# Distance to the site's neighbours, substitution energy and change in volume per atom of point defects in crystals that contain lead

UPET calculations with PET-MAD-S 1.6 give the distance to the site's neighbours, substitution energy and change in volume per atom of the 11 point defects in crystals that contain lead listed here.

| crystal | crystal structure | defect | mean distance to neighbours (Å) | substitution energy (eV) | change in volume (%) |
|---|---|---|---|---|---|
| Li2GePbS4 | I-42m | Ga-doped, cell of 32 atoms | 2.26 | -0.27 | 0.89 |
| Ge7Pb | Pmm2 | As-doped, cell of 32 atoms | 2.64 | 0.04 | 0.56 |
| Ni3Pb2S2 | R-3m | As-doped, cell of 28 atoms | 2.71 | 0.67 | -1.46 |
| Pb2SeS | Pmmn | N-doped, cell of 32 atoms | 2.84 | 3.07 | -1.00 |
| PbSnS2 | P4/mmm | Bi-doped, cell of 32 atoms | 2.88 | 1.08 | -0.02 |
| Sn2Pb3Se3S2 | Cm | Sb-doped, cell of 30 atoms | 2.91 | 1.24 | 2.19 |
| Sn2Pb5Se3S4 | C2 | As-doped, cell of 28 atoms | 2.95 | 1.08 | 0.74 |
| Nb6SnPb | Pm-3 | In-doped, cell of 32 atoms | 2.98 | 0.61 | 0.07 |
| Sn2Pb3SeS4 | Cm | Ga-doped, cell of 30 atoms | 3.03 | 0.19 | 0.37 |
| Mg2Pb | antifluorite | In-doped, cell of 24 atoms | 3.04 | 0.76 | 1.58 |
| Au2Pb | cubic Laves | Al-doped, cell of 24 atoms | 3.31 | 0.84 | -1.69 |

The change in volume per atom appears unrelated to the substitution energy within this set. Sb-doped Sn2Pb3Se3S2 has the largest change in volume per atom (2.19 %), Al-doped Au2Pb the smallest (-1.69 %). Energies are given for neutral defects, referenced to the pure elements for exchanged atoms.